### Minimum direct gap and mean nearest-neighbour distance calculated for films with (010) faces

For 10 films with (010) faces, we calculated the minimum direct gap and mean nearest-neighbour distance with PBEsol, using Quantum ESPRESSO. The results are collected in the table below.

```
crystal         crystal structure                   film  minimum direct gap (eV)  mean nearest-neighbour distance (Å)
GaBSO2(010)                  Ima2                 13.5 Å                     1.22                                1.657
Li5AlO4(010)                 Pmmn                  6.4 Å                     3.18                                1.814
YIn2Cu3O6(010)               C2/m                 10.1 Å                     0.85                                1.896
HfSnO4(010)                P2_1/m                  3.5 Å                     2.87                                1.983
Sc5GaN6(010)                 C2/m                  9.4 Å                     1.13                                2.067
Sc3InN4(010)                 C2/m                  8.0 Å                     0.43                                2.137
YSc2N3(010)                  Immm                  4.6 Å                     0.42                                2.151
Sc2InN3(010)                 Immm                  9.1 Å                     1.34                                2.210
CaF2(010)                       –  7 Å, F at the surface                     6.66                                2.234
Zn5TeSe3S(010)               Imm2                  8.0 Å                     1.52                                2.385
```

The mean nearest-neighbour distance does not follow the minimum direct gap in any evident way here. The largest mean nearest-neighbour distance in the table belongs to Zn5TeSe3S(010) (2.385 Å), and the smallest to GaBSO2(010) (1.657 Å).